The calculated density of states near the Fermi level and Fermi velocity of a set of crystals that contain copper

Using WC in Quantum ESPRESSO 7.5, we calculated the density of states near the Fermi level and Fermi velocity of 10 crystals that contain copper, and the results are collected in the table below. The crystal structures had already been relaxed with PBE before these calculations were made. The mean atomic mass in the table is not a calculated result, but follows directly from each formula.

| crystal | structure | DOS within 0.2 eV of the Fermi level (states/eV per atom) | mean Fermi velocity (×10⁵ m/s) | mean atomic mass (u) |
|---|---|---|---|---|
| InCuSO | Pmm2 | 0.20 | 2.234 | 57 |
| Al2CuPt | P4mm | 0.26 | 8.432 | 78 |
| Al2NiCu | P4mm | 0.31 | 6.778 | 44 |
| MgCuO2 | P-6m2 | 0.44 | 2.992 | 30 |
| AlNiCuW | P4mm | 0.53 | 4.365 | 83 |
| TiNbCu2 | Pmm2 | 0.73 | 3.773 | 67 |
| NbAlNiCu | P4mm | 0.78 | 4.367 | 61 |
| CoCuAg2 | P-6m2 | 0.79 | 4.152 | 85 |
| TiAlNiCu | P4mm | 0.84 | 3.492 | 49 |
| CoCu | WC type | 1.02 | 3.205 | 61 |

In this table, the mean atomic mass does not rise or fall in any consistent way with the density of states near the Fermi level. The density of states near the Fermi level spans the range from 0.20 states/eV per atom for InCuSO to 1.02 states/eV per atom for CoCu. NbAlNiCu and CoCuAg2 have almost the same density of states near the Fermi level, 0.78 states/eV per atom and 0.79 states/eV per atom, yet their mean atomic mass differs clearly: 61 u against 85 u.